This table covers 18 films with (100) faces. Listed are work function, surface energy, mean nearest-neighbour distance and density of states near the Fermi level, calculated at the PBEsol level with the unnamed plane-wave code.

| crystal | crystal structure | film | work function (eV) | surface energy (J/m²) | mean nearest-neighbour distance (Å) | DOS within 0.2 eV of the Fermi level (states/eV per atom) |
|---|---|---|---|---|---|---|
| Mn2Fe2Co(100) | C2/m | 17.2 Å | 4.1 | 3.3 | 2.3806 | 1.29 |
| AgPd3(100) | I4/mmm | 5.8 Å | 5.1 | 1.7 | 2.7221 | 1.27 |
| TiW(100) | Cmmm | 7.8 Å | 3.8 | 2.8 | 2.6231 | 1.25 |
| Fe2Co4Ni(100) | C2/m | 5.0 Å | 4.7 | 2.9 | 2.3859 | 1.13 |
| VMoC(100) | I-4m2 | 4.2 Å | 4.3 | 2.4 | 2.0676 | 0.99 |
| Hf3Ge2(100) | P4/mbm | 10.6 Å | 3.9 | 2.4 | 2.6804 | 0.88 |
| Ta2Ni3(100) | P4/nmm | 9.4 Å | 4.3 | 3.2 | 2.4973 | 0.87 |
| NiPdGe(100) | Pmn2_1 | 5.9 Å | 4.8 | 1.6 | 2.4030 | 0.63 |
| NbAl3(100) | I4/mmm | 7.7 Å | 4.4 | 2.2 | 2.6838 | 0.59 |
| La5As4P(100) | Immm | 6.5 Å | 3.3 | 1.3 | 2.9685 | 0.55 |
| TiTaSi2Ge2(100) | C2 | 6.4 Å | 4.3 | 2.0 | 2.5636 | 0.54 |
| La2SbTe3(100) | P4/nmm | 4.4 Å | 5.1 | 0.6 | 3.0802 | 0.53 |
| AuSn2(100) | Pbca | 10.4 Å | 4.3 | 0.6 | 2.7787 | 0.43 |
| KHg2(100) | Imma | 7.6 Å | 3.1 | 0.3 | 3.1719 | 0.42 |
| VO2(100) | Pnma | 4.6 Å | 5.5 | 0.5 | 1.7839 | 0.40 |
| Ti2BC(100) | P2_1/m | 8.7 Å | 3.2 | 1.9 | 2.0005 | 0.35 |
| Ga3Ir(100) | P4_2/mnm | 16.2 Å | 4.8 | 1.6 | 2.4393 | 0.33 |
| TiWO4(100) | Pmma | 5.9 Å | 4.0 | 1.1 | 1.8598 | 0.18 |

Values of density of states near the Fermi level range from 0.18 states/eV per atom for TiWO4(100) to 1.29 states/eV per atom for Mn2Fe2Co(100). Density of states near the Fermi level and surface energy tend to rise together: where density of states near the Fermi level is higher, surface energy is usually higher. Compare AgPd3(100) and Ta2Ni3(100): AgPd3(100) has the higher density of states near the Fermi level (1.27 states/eV per atom, 0.87 states/eV per atom), yet its surface energy of 1.7 J/m² is lower than that of Ta2Ni3(100), 3.2 J/m². A similar density of states near the Fermi level does not mean a similar surface energy: Mn2Fe2Co(100) and AgPd3(100) have 1.29 states/eV per atom and 1.27 states/eV per atom, but 3.3 J/m² and 1.7 J/m².